This table holds minimum direct gaps for 8 crystals that contain gallium. The values come from RPBE calculations in GPAW. Structure relaxation was done separately, with LDA. No calculation enters the mean atomic mass, which follows from the formula.

| crystal | structure | mean atomic mass (u) | minimum direct gap (eV) |
|---|---|---|---|
| AlGa6InAs6P2 | Cm | 66.98 | 0.904 |
| AlGa3P4 | Cm | 45.01 | 1.685 |
| Ga2Te3 | Cc | 104.45 | 0.669 |
| Ga3AlAs4 | Cm | 66.98 | 0.967 |
| Ga3AlN4 | Cm | 36.52 | 2.737 |
| GaIn7As2P6 | Pm | 75.57 | 0.704 |
| YAlGa2N4 | Pm | 38.92 | 2.338 |
| Ga3AlN4 | P-43m | 36.52 | 2.607 |

The minimum direct gap is largest for Ga3AlN4 (Cm) (2.737 eV) and smallest for Ga2Te3 (0.669 eV). Where the mean atomic mass is higher, the minimum direct gap is mostly smaller. The 3 crystals that contain nitrogen have a mean minimum direct gap of 2.561 eV, the others one of 0.986 eV.